### Band gap, mean nearest-neighbour distance and density of crystals that contain tellurium

Using MS-B86bl in VASP 6.6.1, we calculated the band gap, mean nearest-neighbour distance and density of 13 crystals that contain tellurium, and the results are listed below. For mean atomic mass, the formula is all that is needed, so this column is not a calculated property.

\begin{tabular}{lrrrrr}
\hline
crystal & structure & band gap (eV) & mean atomic mass (u) & mean nearest-neighbour distance (Å) & density (g/cm³) \\
\hline
TeO3 & R-3c & 1.440 & 43.9 & 1.9429 & 6.0 \\
Pr2TeO2 & P-3m1 & 0.000 & 88.3 & 2.5636 & 6.9 \\
ZnTe & zinc blende & 1.352 & 96.5 & 2.6608 & 5.5 \\
Cd3Te2Se & Imm2 & 0.744 & 111.9 & 2.7377 & 5.6 \\
Hg3Te2Se & Imm2 & 0.000 & 156.0 & 2.7478 & 7.7 \\
CdTe & zinc blende & 0.855 & 120.0 & 2.8482 & 5.6 \\
GeBi2Te2Se2 & R-3m & 0.000 & 129.1 & 2.9155 & 7.7 \\
GaTe & rock salt & 0.000 & 98.7 & 2.9214 & 6.6 \\
SnPbTeSe & Pc & 0.486 & 133.1 & 2.9354 & 6.8 \\
MgTe & rock salt & 0.781 & 76.0 & 2.9878 & 4.7 \\
CdTe & rock salt & 0.000 & 120.0 & 3.0368 & 7.1 \\
Sn3Te2Se & I4/mmm & 0.000 & 115.1 & 3.0592 & 6.3 \\
SnPbTe2 & R3m & 0.327 & 145.3 & 3.0813 & 7.0 \\
\hline
\end{tabular}

Crystals with a larger band gap tend to have a lower density, though there are exceptions. Counterexample: SnPbTe2, band gap 0.327 eV, density 7.0 g/cm³, against Sn3Te2Se, band gap 0.000 eV, density 6.3 g/cm³. The band gap is larger for SnPbTe2, the density higher.